### Table of minimum optical phonon frequency and transverse speed of sound for crystals of space group Cm

This table records the minimum optical phonon frequency and transverse speed of sound calculated for 11 crystals of space group Cm. Tblite 0.8.0 was used with GFN1-xTB throughout.

```
crystal      min. optical phonon at Γ (cm⁻¹)  transverse speed of sound (km/s)
Al5InAs5P                              18.73                               2.4
Al2Ga2SbAs3                            18.74                               2.3
Al7SbAs2P4                             25.58                               3.2
Si5Ge5Sn2                              29.98                               2.8
Ge3Sn2                                 39.12                               2.2
Ga3SbAs2P2                             43.27                               2.5
Al5GaAs5P                              47.61                               2.8
AlB4AsN4                               49.83                               3.3
Ga4InAs2P3                             54.38                               2.8
Al4Ga4P7N                              58.04                               3.5
GaB3P2N2                              146.68                               4.6
```

The calculated minimum optical phonon frequency was highest for GaB3P2N2 (146.68 cm⁻¹) and lowest for Al5InAs5P (18.73 cm⁻¹). Crystals with a higher minimum optical phonon frequency mostly had a higher transverse speed of sound as well.

The tendency did not hold for Ga3SbAs2P2 and Al7SbAs2P4. Ga3SbAs2P2 had a minimum optical phonon frequency of 43.27 cm⁻¹ and a transverse speed of sound of 2.5 km/s, while Al7SbAs2P4 had 25.58 cm⁻¹ and 3.2 km/s, so the higher minimum optical phonon frequency came with the lower transverse speed of sound. Splitting the table into the 3 crystals that contain nitrogen and the rest gave mean minimum optical phonon frequencies of 84.85 cm⁻¹ and 34.68 cm⁻¹.